We calculated the shear modulus and longitudinal speed of sound of 15 crystals that contain barium with rigid-ion Morse in LAMMPS. The table gives the values. No calculation was needed for the mean atomic mass, which followed from the formula.

\begin{tabular}{lrrr}
\hline
crystal & shear modulus (GPa) & longitudinal speed of sound (km/s) & mean atomic mass (u) \\
\hline
Ba4SrZr5O15 (Cmmm) & 103.14 & 7.3 & 53.3 \\
BaSr5O6 (P-62m) & 35.19 & 4.7 & 56.0 \\
BaO (rock salt) & 29.22 & 4.0 & 76.7 \\
BaSrZr2O6 (Pmma) & 102.04 & 7.4 & 50.3 \\
BaZrO3 (cubic perovskite) & 104.27 & 7.2 & 55.3 \\
BaSr2Zr3O9 (Cmmm) & 101.39 & 7.5 & 48.7 \\
BaZr2O5 (C2/m) & 66.47 & 6.3 & 50.0 \\
Ba4ZrSnO8 (C2/m) & 51.60 & 5.3 & 63.4 \\
BaSr2Zr3O9 (P4/mmm) & 101.41 & 7.5 & 48.7 \\
Ba3SrZr4O12 (Im-3m) & 102.33 & 7.3 & 52.8 \\
BaCaZr2O6 (Amm2) & 93.95 & 7.2 & 45.6 \\
BaSrZrSnO6 (P4/mmm) & 97.45 & 6.9 & 53.1 \\
Ba2SrZr3O9 (P-3m1) & 102.57 & 7.3 & 52.0 \\
Ba6SiGeO10 (I-42m) & 35.46 & 4.3 & 60.3 \\
Ba3SrSn2O8 (Amm2) & 49.86 & 5.1 & 61.8 \\
\hline
\end{tabular}

The highest shear modulus in the table was found for BaZrO3 (104.27 GPa), the lowest shear modulus for BaO (29.22 GPa). The longitudinal speed of sound and the shear modulus mostly rose together: crystals with a higher longitudinal speed of sound generally showed a higher shear modulus. The tendency did not hold for BaSr2Zr3O9 (Cmmm) and BaZrO3. Although the longitudinal speed of sound of BaSr2Zr3O9 (Cmmm) was higher (7.5 km/s, compared with 7.2 km/s), its shear modulus came out lower (101.39 GPa, compared with 104.27 GPa). BaSr2Zr3O9 (P4/mmm) and Ba4SrZr5O15 were a further exception: BaSr2Zr3O9 (P4/mmm) had the higher longitudinal speed of sound of the two (7.5 km/s against 7.3 km/s), yet its shear modulus was lower than that of Ba4SrZr5O15 (101.41 GPa against 103.14 GPa). Averaged over the 11 crystals that contain zirconium, the shear modulus was 93.33 GPa. For the other crystals, the mean was 37.43 GPa.